# Calculated band gap, mean nearest-neighbour distance, surface energy and ionisation energy of films that contain sodium

For 10 films that contain sodium, the band gap, mean nearest-neighbour distance, surface energy and ionisation energy were calculated with PBEsol using GPAW, and the results are given below.

| crystal | crystal structure | film | band gap (eV) | mean nearest-neighbour distance (Å) | surface energy (J/m²) | ionisation energy (eV) |
|---|---|---|---|---|---|---|
| NaBeAs(11-20) | P6_3/mmc | 3.8 Å | 1.63 | 2.312 | 0.84 | 4.3 |
| BaNa2S2(11-20) | P-3m1 | 9.1 Å | 2.47 | 2.795 | 0.54 | 4.4 |
| NaS(11-20) | P6_3/mmc | 6.7 Å | 1.25 | 2.444 | 0.43 | 4.1 |
| Na3LiS4(11-20) | P-6m2 | 4.3 Å | 1.62 | 2.377 | 0.35 | 3.9 |
| NaCl(110) | rock salt | 7.9 Å | 4.38 | 2.705 | 0.35 | 6.3 |
| NaF(001) | rock salt | 9.3 Å | 5.76 | 2.311 | 0.29 | 6.8 |
| Na3Sb(0001) | P6_3/mmc | 14.2 Å | 0.56 | 3.089 | 0.28 | 2.8 |
| Na2Li2TeSe(11-20) | R3m | 11.8 Å | 2.24 | 2.745 | 0.28 | 4.6 |
| NaTlGeF6(110) | F-43m | 11.7 Å | 5.10 | 1.969 | 0.23 | 7.5 |
| NaI(110) | rock salt | 9.0 Å | 3.30 | 3.087 | 0.22 | 5.7 |

The band gap and the ionisation energy tend to rise together: a larger band gap usually goes with a higher ionisation energy. BaNa2S2(11-20) departs from this pattern relative to Na2Li2TeSe(11-20). Its band gap is larger, 2.47 eV against 2.24 eV, while its ionisation energy is lower, 4.4 eV against 4.6 eV. Of the crystals, 3 contain sulfur. Their mean ionisation energy is 4.1 eV, compared with 5.4 eV for the remainder.